### Crystals that contain titanium and their calculated mean nearest-neighbour distance and density

The values in the table come from PET-OMat-S+D3(BJ) calculations in UPET 0.3.1 and give the mean nearest-neighbour distance and density of 11 crystals that contain titanium. The formula fixes the mean atomic mass, so this column does not depend on the calculations.

| crystal | structure | mean atomic mass (u) | mean nearest-neighbour distance (Å) | density (g/cm³) |
|---|---|---|---|---|
| TiSnPb2O6 | I4/m | 67.7 | 2.12 | 8.7 |
| TiHgBi2O6 | P4mm | 76.2 | 2.01 | 8.3 |
| PbTiO3 | P4mm | 60.6 | 2.01 | 7.8 |
| TiNiGe | Pnma | 59.7 | 2.42 | 7.4 |
| Li2TiPbO4 | I-4m2 | 41.6 | 2.07 | 5.6 |
| TiPbBr6 | R3 | 91.8 | 2.58 | 4.8 |
| BaMgTi2O6 | Amm2 | 35.3 | 1.96 | 4.7 |
| TiO2 | P2_1/c | 26.6 | 1.92 | 4.6 |
| Ti3SiO8 | C2/m | 25.0 | 1.86 | 4.2 |
| Ti3SnN4Cl4 | Cmm2 | 38.3 | 2.14 | 3.7 |
| ZrTiS6 | Pm | 41.4 | 2.29 | 3.6 |

Crystals with a higher mean atomic mass tend to have a higher density as well, though the relation is not strict. Compared with PbTiO3, TiPbBr6 has a higher mean atomic mass, 91.8 u against 60.6 u, but a density that is lower, 4.8 g/cm³ against 7.8 g/cm³. The lower density of TiPbBr6 compared with PbTiO3 comes entirely from volume. Each atom of TiPbBr6 occupies 31.983 Å³, each atom of PbTiO3 only 12.947 Å³, and this outweighs the heavier atoms of TiPbBr6. The density is highest for TiSnPb2O6, at 8.7 g/cm³, and lowest for ZrTiS6, at 3.6 g/cm³.

The calculations do not establish that all of these crystals can be made. Several of them exist only in theory.